The 7 crystals of space group P-31m that contain carbon in the following table were each treated with PBEsol in GPAW, and the table shows the calculated formation energy, mean nearest-neighbour distance and lattice parameter c.

```
crystal    formation energy (eV/atom)  mean nearest-neighbour distance (Å)  c (Å)
Nb2C                            -0.57                                 2.17  4.919
Nb6C5N                          -0.70                                 2.21  5.312
Zr6C5N                          -0.96                                 2.31  5.371
Nb6AsC5                         -0.37                                 2.24  5.449
Nb6C5S                          -0.55                                 2.23  5.521
Mn2FeC6N6                        0.22                                 1.37  6.429
Mn2FeP6C6                        0.59                                 1.71  7.200
```

Mn2FeP6C6 has the largest lattice parameter c in the table, at 7.200 Å, whereas the smallest lattice parameter c belongs to Nb2C, at 4.919 Å. The lattice parameter c and the formation energy broadly move together. A crystal with a larger lattice parameter c will usually have a higher formation energy, though not always. The trend does not hold everywhere. Compare Zr6C5N and Nb2C, with a lattice parameter c of 5.371 Å and 4.919 Å respectively. Although Zr6C5N has the larger lattice parameter c, its formation energy of -0.96 eV/atom is lower than the -0.57 eV/atom found for Nb2C. Averaged over the 4 crystals that contain niobium, the lattice parameter c is 5.300 Å. The remaining crystals average 6.333 Å.